The table below lists the volume per atom and band gap of 14 crystals of space group I-42d, all calculated with PBE in VASP.

| crystal | volume per atom (Å³) | band gap (eV) |
|---|---|---|
| MgCl2 | 33.06 | 5.32 |
| La2CdS4 | 23.94 | 1.77 |
| GeSe2 | 29.59 | 1.62 |
| LiGaTe2 | 30.77 | 1.59 |
| ZnSiP2 | 19.34 | 1.36 |
| InAlN2 | 13.05 | 1.30 |
| La2CdSe4 | 26.90 | 1.08 |
| ZnCdSe2 | 26.50 | 0.75 |
| La2CdTe4 | 32.59 | 0.51 |
| GeSn2N4 | 13.84 | 0.34 |
| Al2BiSb | 31.69 | 0.33 |
| ZnSiSb2 | 28.39 | 0.31 |
| NaCrN2 | 13.52 | 0.00 |
| CrS2 | 24.64 | 0.00 |

The series La2CdS4 1.77 eV, La2CdSe4 1.08 eV, La2CdTe4 0.51 eV swaps a single element for the next one down its group, and the band gap decreases every time. In this table I can't see any clear relation between band gap and volume per atom.

Keep in mind that volumes from PBE tend to be a little larger than measured ones, which makes the densities a little too low.